The band gaps of 11 crystals that contain lithium were calculated with LDA, using VASP 6.6.1, and are given in the table. Geometries come from an earlier relaxation with PBEsol. The mean atomic mass is fixed by the formula and is not a result of the runs.

```
crystal,band gap (eV),mean atomic mass (u)
Li2Si (R-3m),0.000,13.99
LiMnO2 (Fddd),0.484,23.47
Li3Ga2 (R-3m),0.000,32.05
KLiNb2O6 (R3),2.678,32.78
LiNb2O4 (spinel),0.000,36.68
Li4Ta3NbO12 (R3),3.507,42.78
Li2Te (antifluorite),2.326,47.16
Sr2Li2TeC (Pmn2_1),0.602,54.79
Li5In4 (P-3m1),0.000,54.89
LiZnFe2As2 (Pmma),0.000,55.64
RbLiSe (P4/nmm),2.237,57.13
```

Crystals that contain niobium (3 of them) average 2.062 eV in band gap. The others average 0.706 eV. Between band gap and mean atomic mass the table shows no evident link.